Below are density, mean nearest-neighbour distance and band gap of 9 crystals of two elements. All values were calculated with PBE+D3 in CP2K. With PBE+D3, band gaps usually come out smaller than measured.

```
crystal,structure,density (g/cm³),mean nearest-neighbour distance (Å),band gap (eV)
BaHg,CsCl type,7.9,3.59,0.00
InSb,zinc blende,5.5,2.86,0.00
In3Sn,Fm-3m,7.0,3.29,0.00
BaCd,CsCl type,5.4,3.67,0.00
SnO2,P6_3mc,6.4,2.14,1.03
GaS,P-6m2,3.9,2.35,1.34
CdBr2,R-3m,5.1,2.81,2.73
LiCl,CsCl type,2.0,2.83,4.40
SiO2,rutile,4.2,1.77,5.03
```

A lower density is mostly found in crystals whose band gap is larger. Compare SnO2 and BaCd: the band gap is larger for SnO2 (1.03 eV, against 0.00 eV), but the density is higher (6.4 g/cm³, against 5.4 g/cm³).